**Crystals that contain barium: minimum direct gap, formation energy, transverse speed of sound and density**

The following values of the minimum direct gap, formation energy, transverse speed of sound and density refer to 7 crystals that contain barium and were obtained from LDA calculations performed with Quantum ESPRESSO.

| crystal | structure | minimum direct gap (eV) | formation energy (eV/atom) | transverse speed of sound (km/s) | density (g/cm³) |
|---|---|---|---|---|---|
| BaLiH3 | cubic perovskite | 2.303 | -0.68 | 3.33 | 4.1 |
| Ba2AsCl | R-3m | 0.801 | -1.80 | 1.97 | 4.7 |
| BaHF | half-Heusler | 3.474 | -2.35 | 2.32 | 4.6 |
| Ba2ScGaO4F2 | I4/mmm | 3.497 | -3.33 | 3.62 | 6.2 |
| Ba2TaAlO6 | Fm-3m | 3.633 | -3.42 | 3.79 | 7.8 |
| BaSrTi2O6 | Fm-3m | 1.817 | -3.54 | 4.64 | 5.8 |
| BaZrO3 | cubic perovskite | 3.348 | -3.68 | 4.03 | 6.4 |

In general, a higher formation energy goes together with a lower transverse speed of sound in this set, although the relation is not strict. The tendency does not hold for BaLiH3 and Ba2AsCl. With a formation energy of -0.68 eV/atom, BaLiH3 exceeds Ba2AsCl (-1.80 eV/atom) in this respect, but its transverse speed of sound of 3.33 km/s is higher than that of Ba2AsCl, which is 1.97 km/s. The highest transverse speed of sound in the table belongs to BaSrTi2O6 (4.64 km/s), the lowest to Ba2AsCl (1.97 km/s).